I run AM05 calculations in Quantum ESPRESSO for 8 crystals of space group R-3, and the table shows the resulting band gaps. I relaxed the crystal structures beforehand with PBE, a different method from the one behind these values. Unlike the other columns, the mean atomic mass follows directly from the formula.

```
crystal,mean atomic mass (u),band gap (eV)
Hf8O13,77.9,0.96
HfPdO3,66.6,0.00
HfNiO3,57.0,0.78
LiBiO3,52.8,1.12
Zr8O13,44.7,0.79
Li2NbBiO6,41.2,1.21
LiAsO3,26.0,3.36
MnCoC2O6,23.4,0.00
```

Averaged over the crystals that contain lithium, 3 in all, the band gap is 1.90 eV. For the rest it is 0.51 eV. I see no clear relation between the mean atomic mass and the band gap in this table.

Keep in mind that AM05 tends to give smaller band gaps than measurements do.